The table lists the maximum shift of a host atom, defect formation energy and outward shift of the neighbours of 10 point defects in crystals that contain bismuth. The values were calculated with PBE+D3(BJ) in the unnamed code.

| crystal | crystal structure | defect | max. shift of a host atom (Å) | defect formation energy (eV) | mean outward shift of neighbours (Å) |
|---|---|---|---|---|---|
| Bi4Te3Se3 | Pm | Se vacancy (site 6 of 6), cell of 39 atoms | 0.318 | 1.71 | -0.10 |
| BiSbTe3 | Cm | Bi vacancy (site 2 of 3), cell of 39 atoms | 0.260 | 2.04 | -0.09 |
| ScBiTe2S | R3m | Te-on-Bi antisite (site 2 of 2), cell of 30 atoms | 0.088 | 0.90 | -0.06 |
| Bi3SbTe6 | Pm | Bi vacancy (site 3 of 3), cell of 29 atoms | 0.421 | 2.20 | -0.04 |
| BiSb3Te3Se3 | Pm | Se-on-Te antisite (next to 2 Bi and 1 Sb), cell of 40 atoms | 0.044 | -0.23 | -0.03 |
| Bi2I5Br | Cm | Br-on-I antisite (site 1 of 3), cell of 24 atoms | 0.084 | -0.24 | -0.02 |
| Bi2Te3 | R-3m | Bi vacancy, cell of 34 atoms | 0.142 | 1.97 | -0.02 |
| Bi2Sb4Te9 | Cm | Bi vacancy (site 2 of 2), cell of 29 atoms | 0.466 | 1.86 | -0.01 |
| Bi2TeSe2 | R-3m | Bi-on-Se antisite, cell of 35 atoms | 0.079 | 1.11 | 0.01 |
| Bi3Te2Se | P3m1 | Bi-on-Se antisite (3-fold site), cell of 36 atoms | 0.137 | 0.91 | 0.03 |

The table shows a tendency. The higher the defect formation energy, the larger the maximum shift of a host atom, in most cases. The tendency does not hold for the Bi vacancy in BiSbTe3 and the Bi vacancy in Bi2Sb4Te9. The defect formation energy of the Bi vacancy in BiSbTe3 is higher: 2.04 eV against 1.86 eV. But its maximum shift of a host atom is smaller: 0.260 Å against 0.466 Å. The Bi vacancy in Bi3SbTe6 has the highest defect formation energy in the table (2.20 eV). The lowest belongs to the Br-on-I antisite in Bi2I5Br (-0.24 eV).

Only neutral defects are considered. The pure elements serve as the source and sink of the exchanged atoms.